# Zirconium vacancies, calculated defect formation energy, outward shift of the neighbours and maximum shift of a host atom

This table holds calculated defect formation energy, outward shift of the neighbours and maximum shift of a host atom for 11 zirconium vacancies. The method was PBEsol, and the program was Quantum ESPRESSO.

| crystal | crystal structure | defect | defect formation energy (eV) | mean outward shift of neighbours (Å) | max. shift of a host atom (Å) |
|---|---|---|---|---|---|
| Zr3CN2 | P-3m1 | Zr vacancy (next to 6 N), cell of 23 atoms | 4.25 | 0.11 | 0.11 |
| Zr3O | P6_322 | Zr vacancy, cell of 23 atoms | 2.78 | 0.11 | 0.13 |
| Zr3Hf2N5 | C2/m | Zr vacancy (site 1 of 2), cell of 29 atoms | 2.87 | 0.08 | 0.10 |
| Zr6P2O | C2/m | Zr vacancy (15-fold site), cell of 26 atoms | 3.15 | 0.07 | 0.10 |
| ZrSiS | Cmme | Zr vacancy, +1.6% biaxial strain in the (110) plane, cell of 23 atoms | 4.78 | 0.00 | 0.12 |
| ZrPd3 | Cu3Au type | Zr vacancy, cell of 31 atoms | -0.14 | -0.01 | 0.01 |
| ZrMo2 | cubic Laves | Zr vacancy, cell of 23 atoms | 5.29 | -0.01 | 0.03 |
| ZrZn2 | cubic Laves | Zr vacancy, cell of 23 atoms | 0.89 | -0.02 | 0.21 |
| Zr3Au | Pm-3n | Zr vacancy, cell of 31 atoms | 2.41 | -0.04 | 0.38 |
| ZrCuSi2 | P4/nmm | Zr vacancy, cell of 31 atoms | 4.86 | -0.06 | 0.11 |
| ZrSiTe | P4/nmm | Zr vacancy, cell of 23 atoms | 4.31 | -0.07 | 0.13 |

Sorting by maximum shift of a host atom does not sort the defect formation energy in any clear way. Split the table by whether the crystals contain silicon. The 3 that do have a mean defect formation energy of 4.65 eV. The others have 2.69 eV. The defects are neutral. Their energies are for atoms exchanged with the pure elements.